SevenNet calculations with SevenNet-0 gave the change in volume per atom and substitution energy of the 10 copper-doped crystals in the table.

```
crystal	crystal structure	defect	change in volume (%)	substitution energy (eV)
Mg2Hf3O8	P6_3mc	Cu-doped, cell of 26 atoms	0.0	4.7
MgRh2O4	spinel	Cu-doped, cell of 56 atoms	-0.1	4.0
Mg2ZnO3	C2/c	Cu-doped, cell of 36 atoms	-0.2	1.8
Mg3ZnO4	P2/m	Cu-doped, cell of 32 atoms	-0.2	1.8
ZnSiN2	Pna2_1	Cu-doped, cell of 32 atoms	-0.3	1.6
Ga3Pt2	P-3m1	Cu-doped, cell of 30 atoms	-0.7	1.3
Co2Si	Pnma	Cu-doped, cell of 24 atoms	0.9	0.7
Ba2ZnAsN	P2_1/m	Cu-doped, cell of 40 atoms	-0.6	0.5
Nb3Au2	I4/mmm	Cu-doped, cell of 25 atoms	-1.3	0.3
CaMgNi4	F-43m	Cu-doped, cell of 24 atoms	0.7	0.1
```

No consistent trend links change in volume per atom and substitution energy in these data.

Defect energies are given for neutral defects, with atoms exchanged with the pure elements.